The following 13 crystals of space group P-4m2 were calculated with PBEsol. The program was VASP. The table shows their entropy at 298 K and band gap. One column differs in kind. The mean atomic mass follows from the formula and is not a calculated result.

```
crystal     entropy at 298 K (J/(K·mol of atoms))  mean atomic mass (u)  band gap (eV)
GaBN2                                        10.0                  27.1           3.01
Ga3InP4                                      27.9                  56.0           1.29
ZnCd3Te4                                     45.9                 114.1           0.72
Cd2TeS                                       42.2                  96.1           0.43
GaInN2                                       19.8                  53.1           0.29
Si3Ge                                        22.6                  39.2           0.24
Si2GeSn                                      28.8                  61.9           0.23
NbVFe2Sb2                                    27.5                  83.2           0.22
Mg2NiAgSb2                                   34.6                  76.4           0.00
In2AsN                                       32.8                  79.6           0.00
Mg2AgAuSb2                                   39.5                  99.5           0.00
ZnCdO2                                       26.3                  52.4           0.00
HgCdTe2                                      50.3                 142.1           0.00
```

A trend is visible. Crystals with a higher entropy at 298 K mostly show a higher mean atomic mass. Compare Si2GeSn and NbVFe2Sb2. The entropy at 298 K of Si2GeSn is higher, at 28.8 J/(K·mol of atoms) against 27.5 J/(K·mol of atoms). Yet its mean atomic mass is lower: 61.9 u against 83.2 u.